# Computed band gaps in crystals of space group R3m that contain tin

Calculations with HSE06 in the unnamed plane-wave code give the band gaps of the 7 crystals of space group R3m that contain tin listed here. All structures used here had previously been relaxed with PBEsol. Unlike the other columns, the mean atomic mass is not calculated but taken from the formula of each crystal.

```
crystal	band gap (eV)	mean atomic mass (u)
Zr2AuIrSn2	1.6	135
Si3SnO8	5.1	28
ZrSnO3	3.7	52
SnPb3Te2Se2	0.6	144
GeSnSeS	0.3	76
Si6GeSn3	0.3	60
CdCu3SiSnO8	2.9	41
```

The band gap and the mean atomic mass broadly move in opposite directions: where the band gap is larger, the mean atomic mass is mostly lower. The trend does not hold everywhere. Compared with Si6GeSn3, Zr2AuIrSn2 has a larger band gap (1.6 eV against 0.3 eV), but its mean atomic mass is higher (135 u against 60 u). On average, the band gap is 3.9 eV for the 3 crystals that contain oxygen and 0.7 eV for the rest.